**Crystals that contain nickel: density and mean nearest-neighbour distance**

Calculations with r2SCAN-L in VASP gave the density and mean nearest-neighbour distance of the 12 crystals that contain nickel listed here. The mean atomic mass followed from the formula and was not part of the calculated results.

| crystal | structure | density (g/cm³) | mean atomic mass (u) | mean nearest-neighbour distance (Å) |
|---|---|---|---|---|
| Al4Ni3Cu | Cmmm | 5.98 | 43 | 2.492 |
| AlNi | CsCl type | 6.03 | 43 | 2.483 |
| CoNiSi2 | Pmc2_1 | 6.10 | 43 | 2.267 |
| AlNi2Ge | P4/mmm | 7.46 | 54 | 2.508 |
| SrCaNi8Sn4 | I422 | 7.55 | 77 | 2.605 |
| NiGe | CsCl type | 8.41 | 66 | 2.563 |
| FeNi | P4/mmm | 8.51 | 57 | 2.504 |
| Al3NiCuIr | P4mm | 8.56 | 66 | 2.534 |
| NiCu3 | I4/mmm | 9.06 | 62 | 2.518 |
| Al3NiPtRu | P4mm | 9.10 | 73 | 2.552 |
| Ni3Ge | Cu3Au type | 9.19 | 62 | 2.514 |
| Ni2Pt2SiGe | P4mm | 12.58 | 101 | 2.357 |

At 12.58 g/cm³, Ni2Pt2SiGe showed the highest density of the table. Al4Ni3Cu showed the lowest density, at 5.98 g/cm³. A higher mean atomic mass generally went together with a higher density. SrCaNi8Sn4 was an exception when compared with Ni3Ge. Its mean atomic mass was higher, 77 u against 62 u, and yet its density was lower, 7.55 g/cm³ against 9.19 g/cm³. Its volume per atom of 16.843 Å³, against 11.229 Å³ for Ni3Ge, made SrCaNi8Sn4 the less dense crystal even though its atoms were heavier.